### Distance to the site's neighbours and change in volume per atom computed for a set of point defects in crystals that contain cadmium

The values of distance to the site's neighbours and change in volume per atom shown here for 18 point defects in crystals that contain cadmium were obtained from calculations with PET-MAD-S 1.6+D3(BJ), run in UPET.

```
crystal      crystal structure                                                                defect  mean distance to neighbours (Å)  change in volume (%)
CdHg2Te3                  Imm2                                            Bi-doped, cell of 30 atoms                           3.0251                 2.225
Cd6Se5S                   P3m1                                            Te-doped, cell of 36 atoms                           2.7754                 1.143
MgZn2CdSe4                  Pm                                                              12.5% Ga                           2.4630                 0.584
ZnCd3Te2Se2               P3m1                                            In-doped, cell of 32 atoms                           2.7777                 0.200
CdCu2GeS4               Pmn2_1                                            Ag-doped, cell of 32 atoms                           2.5193                −0.474
MgCd2Te3                  Imm2                                            Ga-doped, cell of 30 atoms                           2.6644                −0.525
CdGeAs2                  I-42d                                                              12.5% Ga                           2.5206                −0.569
CdHg3Te4                  Pmm2                                            Ga-doped, cell of 32 atoms                           2.6706                −0.702
CdSnSb2                  I-42d  Au-doped, +0.75% biaxial strain in the (001) plane, cell of 32 atoms                           2.6803                −0.763
CsCd4As3                P4/mmm                                            Rb-doped, cell of 32 atoms                           4.1124                −0.899
CdCu2SnSe4               I-42m                                             P-doped, cell of 32 atoms                           2.3453                −0.984
CdSe                  wurtzite                                            Ga-doped, cell of 36 atoms                           2.4549                −1.045
ZnCdTe2                    R3m                                                              14.3% Al                           2.6282                −1.082
CdO                   wurtzite     Y-doped, −1% biaxial strain in the (0001) plane, cell of 36 atoms                           2.1629                −1.244
MgCd4Te2Se3                 Cm                                            Li-doped, cell of 30 atoms                           2.5772                −1.402
CsCdF3        cubic perovskite                                            Cu-doped, cell of 40 atoms                           2.1071                −2.136
Cd5HgS6                     Pm                                            Al-doped, cell of 24 atoms                           2.3019                −2.153
ZnCdO2                      Cm                                                              11.1% Ga                           1.8680                −2.272
```

On the whole, distance to the site's neighbours and change in volume per atom rise together in this table: where the distance to the site's neighbours is larger, the change in volume per atom is mostly larger too. The tendency does not hold for Rb-doped CsCd4As3 and MgZn2CdSe4 with 12.5% Ga. Although the distance to the site's neighbours of Rb-doped CsCd4As3 is larger (4.1124 Å compared with 2.4630 Å), its change in volume per atom of −0.899 % is smaller than the 0.584 % of MgZn2CdSe4 with 12.5% Ga. The distance to the site's neighbours ranges from 1.8680 Å for ZnCdO2 with 11.1% Ga to 4.1124 Å for Rb-doped CsCd4As3.